### Table of density of states near the Fermi level, electron–phonon coupling constant and formation energy for crystals of space group Amm2

Here are 7 crystals of space group Amm2. For each one we give the density of states near the Fermi level, electron–phonon coupling constant and formation energy, calculated with r2SCAN in the unnamed code.

```
crystal    DOS within 0.2 eV of the Fermi level (states/eV per atom)  electron–phonon coupling λ  formation energy (eV/atom)
TaW2CN2                                                         0.34                       0.710                       -0.50
NbW2CN2                                                         0.34                       0.579                       -0.50
La2InSi                                                         0.94                       0.558                       -0.69
VW2CN2                                                          0.35                       0.389                       -0.50
V2Si3Ge                                                         0.40                       0.260                       -0.29
TaWSi2Ge2                                                       0.23                       0.246                       -0.15
W2Si3Ge                                                         0.08                       0.088                       -0.18
```

The electron–phonon coupling constant spans a range from 0.088 for W2Si3Ge to 0.710 for TaW2CN2. In most cases a higher formation energy goes with a smaller electron–phonon coupling constant. The tendency does not always hold. For TaW2CN2 the formation energy is -0.50 eV/atom, for La2InSi it is -0.69 eV/atom. The electron–phonon coupling constant of TaW2CN2 is 0.710, which is larger than the 0.558 of La2InSi.